This section treats 8 crystals of space group P3m1. The table gives their effective electron mass and elastic constant C13, each computed with PBE+D3(BJ) in the unnamed plane-wave code.

| crystal | electron mass (mₑ) | C13 (GPa) |
|---|---|---|
| Ga3InS4 | 0.2 | 11 |
| Ga2TeSe | 0.1 | 12 |
| Hf3SeS5 | 0.5 | 8 |
| Zn2BrCl3 | 0.3 | 8 |
| Cd2BrCl3 | 0.3 | 10 |
| ScInSe3 | 0.7 | 17 |
| Hf2SeS3 | 0.5 | 8 |
| Sn3SeS5 | 0.4 | 14 |

We find no clear connection between the elastic constant C13 and the effective electron mass of these crystals.